Calculated elastic constant C12, elastic constant C33, density and elastic constant C11 for a set of crystals that contain aluminium

The following table summarizes calculated elastic constant C12, elastic constant C33, density and elastic constant C11 for 10 crystals that contain aluminium. The calculations employed PET-OMat-S as implemented in UPET 0.3.1.

```
crystal      structure  C12 (GPa)  C33 (GPa)  density (g/cm³)  C11 (GPa)
Al2CuAsTe2       I-4m2         26       80.4             4.69     100.62
Al2InBAs4         P3m1         44      156.0             4.41     104.43
Al4CuRh           I422        128      145.6             4.93     126.05
AlBP2             P3m1         48      314.8             2.56     179.68
Al4Ni3Cu2Ru       P3m1        122      268.3             6.14     199.03
AlFe6AsN2        I-42m         77      247.9             7.24     236.64
TaAlNiRu          P4mm        137      233.5            10.73     253.66
Cr3Al2WC2         P3m1         82      312.7             7.35     321.70
TaAlN2             P-6        205      547.2             9.10     370.02
Al2GaN3          I-4m2         41      275.6             4.17     372.03
```

Crystals with a higher elastic constant C12 tend to have a higher density. A counterexample is given by AlBP2 and Al2CuAsTe2. With an elastic constant C12 of 48 GPa, AlBP2 exceeds Al2CuAsTe2 (26 GPa) in this respect, but its density, 2.56 g/cm³, is lower than the 4.69 g/cm³ found for Al2CuAsTe2. Of all entries, TaAlNiRu shows the highest density, 10.73 g/cm³, whereas the density of AlBP2, 2.56 g/cm³, is the lowest.